So we have 12 crystals that contain lead. For each, the table shows the volume per atom and density of states near the Fermi level, calculated with PBEsol. The code was VASP 6.6.1.

| crystal | volume per atom (Å³) | DOS within 0.2 eV of the Fermi level (states/eV per atom) |
|---|---|---|
| Mg2SiPb (P6_3/mmc) | 24.35 | 0.52 |
| InPbS2 (P4/mmm) | 23.94 | 0.29 |
| TaPb2BiO6 (P4/mmm) | 15.01 | 0.19 |
| CdAg2Pb (Heusler) | 20.75 | 0.32 |
| PbBi (WC type) | 30.11 | 0.55 |
| ZrAuPb2 (P4/nmm) | 22.78 | 0.58 |
| SiGe4Pb3 (P3m1) | 28.70 | 0.16 |
| Ti2SnPbO6 (Pmm2) | 19.29 | 0.39 |
| LaNi2PbS6 (Fm-3m) | 18.13 | 0.66 |
| RhPb (P6/mmm) | 20.57 | 0.36 |
| AgPbBO4 (I-4) | 13.74 | 0.30 |
| Ba2SnPbO6 (P4/mmm) | 14.96 | 0.21 |

Compare the density of states near the Fermi level with the volume per atom. There's no clear pattern in this table.